# Calculated minimum direct gaps of crystals that contain nitrogen

Calculations with PBEsol in Quantum ESPRESSO give the minimum direct gaps of the 10 crystals that contain nitrogen listed in the table below. The mean atomic mass needs no calculation of this kind, since the formula determines it.

| crystal | structure | mean atomic mass (u) | minimum direct gap (eV) |
|---|---|---|---|
| GaAl3N4 | Cc | 26 | 3.2 |
| ZrNF | P2_1/c | 41 | 2.5 |
| SiGe5N8 | Pm | 36 | 2.5 |
| Sc2AlN3 | Imm2 | 26 | 2.5 |
| Li4NCl | R-3m | 13 | 1.9 |
| YScIn4N6 | Cm | 56 | 1.5 |
| Y3Sc2InN6 | P3m1 | 46 | 0.9 |
| Ba2NCl | R-3m | 81 | 0.9 |
| YSc2In3N6 | C2/m | 51 | 0.4 |
| Sr6GaN5 | P6_3/mcm | 55 | 0.2 |

Crystals with a higher mean atomic mass tend to have a smaller minimum direct gap, though the rule is not without exceptions. One departure from the rule is found in ZrNF, whose mean atomic mass of 41 u is higher than the 13 u of Li4NCl, while its minimum direct gap of 2.5 eV is larger than the 1.9 eV of Li4NCl. The largest minimum direct gap in the table belongs to GaAl3N4 (3.2 eV), the smallest to Sr6GaN5 (0.2 eV).